Crystals that contain zirconium: minimum direct gap and effective electron mass

We calculated the minimum direct gap and effective electron mass of 11 crystals that contain zirconium. The method was SCAN, and the program was VASP 6.6.1. Structural relaxation was done separately, using r2SCAN.

\begin{tabular}{lrrr}
\hline
crystal & structure & minimum direct gap (eV) & electron mass (mₑ) \\
\hline
ZrHfGe2O8 & Amm2 & 1.568 & 0.292 \\
BaSrZrPbO6 & F-43m & 2.914 & 0.375 \\
ZrTiGe2O6 & I4mm & 2.968 & 0.435 \\
SrCaZr2O6 & P4/mmm & 4.213 & 0.519 \\
Zr3Si6Ge3N16 & P1 & 3.219 & 0.522 \\
ZrHfGe2O8 & Pm & 4.563 & 0.780 \\
SrZr2PbO6 & P4/mmm & 3.420 & 0.829 \\
ZrHf3O8 & Amm2 & 5.024 & 0.925 \\
ZrHfO4 & Pc & 4.667 & 1.988 \\
ZrO2 & C2/m & 5.150 & 2.249 \\
ZrHfTi2O8 & P422 & 3.452 & 3.269 \\
\hline
\end{tabular}

In this table, minimum direct gap and effective electron mass mostly rise together. A few crystals may depart from this. The trend does not hold for ZrHf3O8 and ZrHfTi2O8. ZrHf3O8 has a larger minimum direct gap than ZrHfTi2O8 (5.024 eV and 3.452 eV). Its effective electron mass of 0.925 mₑ is still smaller than the 3.269 mₑ of ZrHfTi2O8. The tendency also fails for SrCaZr2O6 compared with SrZr2PbO6. The minimum direct gap is 4.213 eV for SrCaZr2O6 and 3.420 eV for SrZr2PbO6, so SrCaZr2O6 has the larger minimum direct gap. The effective electron mass is 0.519 mₑ for SrCaZr2O6 and 0.829 mₑ for SrZr2PbO6, so that of SrCaZr2O6 is smaller. SrZr2PbO6 and ZrHfTi2O8 have nearly the same minimum direct gap, at 3.420 eV and 3.452 eV. Their effective electron masses differ clearly, at 0.829 mₑ and 3.269 mₑ. The minimum direct gap of ZrO2 is the largest in this set, at 5.150 eV. At the other end, ZrHfGe2O8 (Amm2) has a minimum direct gap of 1.568 eV. Of the crystals listed, 4 contain germanium. These have a mean minimum direct gap of 3.079 eV, compared with 4.120 eV for the remainder.